This entry lists 15 crystals that contain carbon together with their elastic constant C44, Fermi velocity and Young's modulus, which I obtained from LDA calculations in GPAW.

| crystal | C44 (GPa) | mean Fermi velocity (×10⁵ m/s) | Young's modulus (GPa) |
|---|---|---|---|
| V2CO (R-3m) | 123.72 | 4.2 | 355.1 |
| TiC (rock salt) | 176.24 | 5.5 | 480.3 |
| HfTaC2 (P-3m1) | 129.50 | 6.1 | 431.6 |
| GeC (rock salt) | 143.76 | 6.9 | 307.4 |
| HfTaC2 (P4/mmm) | 197.13 | 7.9 | 554.8 |
| TiTaCN (P4/mmm) | 179.09 | 7.8 | 555.0 |
| NbSiC2 (P-4m2) | 53.45 | 3.6 | 138.1 |
| ZrTaCN (P4/mmm) | 155.79 | 9.0 | 505.6 |
| TaNbC2 (P-3m1) | 147.80 | 4.4 | 439.4 |
| TaNbC2 (P4/mmm) | 200.12 | 8.8 | 613.7 |
| TiTaC2 (P4/mmm) | 204.13 | 6.9 | 576.6 |
| TaC (zinc blende) | 92.29 | 6.9 | 232.6 |
| VC (rock salt) | 200.14 | 4.9 | 569.5 |
| ZrVC2 (P4/mmm) | 168.36 | 4.1 | 461.2 |
| TaMoC2 (P-3m1) | 242.38 | 4.0 | 520.6 |

On the whole, the elastic constant C44 is higher where the Young's modulus is higher. TaNbC2 (P4/mmm) does not fit this: its Young's modulus is higher than that of TaMoC2 (613.7 GPa against 520.6 GPa), yet its elastic constant C44 is lower (200.12 GPa against 242.38 GPa). TaNbC2 (P4/mmm) has the highest Young's modulus in the table, 613.7 GPa, and NbSiC2 the lowest, 138.1 GPa.